## Calculated density, shear modulus and elastic constant C11 for crystals of space group R3m that contain sulfur

UPET 0.3.1 calculations with PET-OMat-S gave the density, shear modulus and elastic constant C11 of the 10 crystals of space group R3m that contain sulfur set out in the table.

```
crystal	density (g/cm³)	shear modulus (GPa)	C11 (GPa)
Cd8Te3Se4S	5.33	13.66	62.94
CdHgS2	5.90	17.23	80.19
Zn5Cd2Te6S	5.33	17.44	63.75
Cd5Hg2S7	5.34	17.65	81.76
Zn3Hg5Se7S	6.72	18.16	72.88
Zn2TeS	4.86	22.88	87.14
Sn4Se3S5	4.71	24.23	71.99
MgZn3CdS5	3.74	25.66	95.57
MgGeSeS	4.15	30.70	103.22
Be3CdSe2S2	4.07	37.03	109.44
```

Shear modulus and density broadly run against each other here: a higher shear modulus usually comes with a lower density. It does not hold for Zn3Hg5Se7S against Cd8Te3Se4S: shear modulus 18.16 GPa against 13.66 GPa, but density 6.72 g/cm³ against 5.33 g/cm³, so the density of Zn3Hg5Se7S is higher.